Computed mean nearest-neighbour distance and minimum optical phonon frequency for crystals that contain tantalum

The table lists the mean nearest-neighbour distance and minimum optical phonon frequency of 10 crystals that contain tantalum, calculated with RPBE in SIESTA 5.4.2. The mean atomic mass comes from the formula, not from the calculations.

| crystal | mean nearest-neighbour distance (Å) | min. optical phonon at Γ (cm⁻¹) | mean atomic mass (u) |
|---|---|---|---|
| TaRu (P4/mmm) | 2.77 | 137.38 | 141.01 |
| TaAl2 (P6/mmm) | 2.67 | 112.26 | 78.30 |
| KNaTa2S6 (P4/mmm) | 2.64 | -64.35 | 61.63 |
| TiTaSi2 (Cmmm) | 2.59 | -38.54 | 71.25 |
| TaNbC2 (P4/mmm) | 2.25 | 171.95 | 74.47 |
| KNaTa2O6 (P4/mmm) | 2.17 | -89.00 | 52.00 |
| Na2TaNbO6 (P4/mmm) | 2.16 | -188.34 | 41.58 |
| TaNbAg2O6 (R3) | 2.06 | 55.65 | 58.56 |
| TaVO4 (P2_1/c) | 2.00 | -39.48 | 49.31 |
| TaIrO4 (P2_1/c) | 2.00 | -120.17 | 72.86 |

Where the minimum optical phonon frequency is higher, the mean atomic mass is mostly higher too. The tendency does not hold for TaNbAg2O6 and TaIrO4: the minimum optical phonon frequency of TaNbAg2O6 is higher (55.65 cm⁻¹ against -120.17 cm⁻¹), but its mean atomic mass, 58.56 u, is lower than that of TaIrO4, 72.86 u. For the 3 crystals that contain sodium, the minimum optical phonon frequency averages -113.90 cm⁻¹. The remaining crystals average 39.86 cm⁻¹. Of the crystals listed, TaNbC2 has the highest minimum optical phonon frequency, at 171.95 cm⁻¹, and Na2TaNbO6 the lowest minimum optical phonon frequency, at -188.34 cm⁻¹.

In the table below, negative frequencies denote imaginary modes, which show that the structure is not stable in this form. Whether every one of these crystals can be made is not settled by such calculations. Some exist only on paper.